**Shear modulus and Debye temperature of crystals that contain tantalum**

Calculated data: shear modulus and Debye temperature of 8 crystals that contain tantalum. Method: PET-OMAD-S. Program: UPET 0.3.1.

| crystal | structure | shear modulus (GPa) | elastic Debye temperature (K) |
|---|---|---|---|
| Ta2SiGe | Immm | 63 | 304 |
| TaW2 | I4/mmm | 95 | 297 |
| TaMoN | R3m | 101 | 403 |
| Ta3VW2C6 | P-6 | 137 | 487 |
| TaVC2 | P-6m2 | 148 | 573 |
| Ta5NbC6 | C2/m | 154 | 504 |
| HfTa4C5 | C2/m | 161 | 497 |
| ZrTaC2 | P-3m1 | 169 | 583 |

Shear modulus and Debye temperature tend to rise together. Where the shear modulus is higher, the Debye temperature is mostly higher. Compare HfTa4C5 with TaVC2. HfTa4C5 has the higher shear modulus (161 GPa against 148 GPa), but its Debye temperature is lower (497 K against 573 K). The mean Debye temperature is 529 K over the 5 crystals that contain carbon. Over the others it is 335 K.